# Calculated change in volume per atom, distance to the site's neighbours and maximum gap near the Fermi level of point defects in crystals that contain zinc

This table gathers calculated values of change in volume per atom, distance to the site's neighbours and maximum gap near the Fermi level for 6 point defects in crystals that contain zinc. The calculations used r2SCAN+D4 and were run in the unnamed plane-wave code.

\begin{tabular}{lrrrrr}
\hline
crystal & crystal structure & defect & change in volume (\%) & mean distance to neighbours (Å) & max. gap near the Fermi level (eV) \\
\hline
MgZn6Te7 & R3m & Al-doped, cell of 42 atoms & 1.03 & 2.68 & 1.7 \\
Zn5CdTe3Se3 & P3m1 & Bi-doped, cell of 36 atoms & 1.31 & 2.64 & 0.8 \\
MgZnCd2S4 & Pm & 12.5\% Cl & 1.94 & 2.63 & 1.8 \\
Mg2ZnO3 & P-3m1 & Na-doped, cell of 24 atoms & 1.50 & 2.22 & 3.8 \\
CaZn3O4 & R3m & 25\% F & 7.31 & 2.16 & 0.8 \\
ZnO & wurtzite & 5.56\% Mg & -0.02 & 1.96 & 1.4 \\
\hline
\end{tabular}

For the 3 crystals that contain magnesium, the maximum gap near the Fermi level averages 2.4 eV. The other crystals average 1.0 eV. Across these crystals, the maximum gap near the Fermi level gives little guide to the distance to the site's neighbours.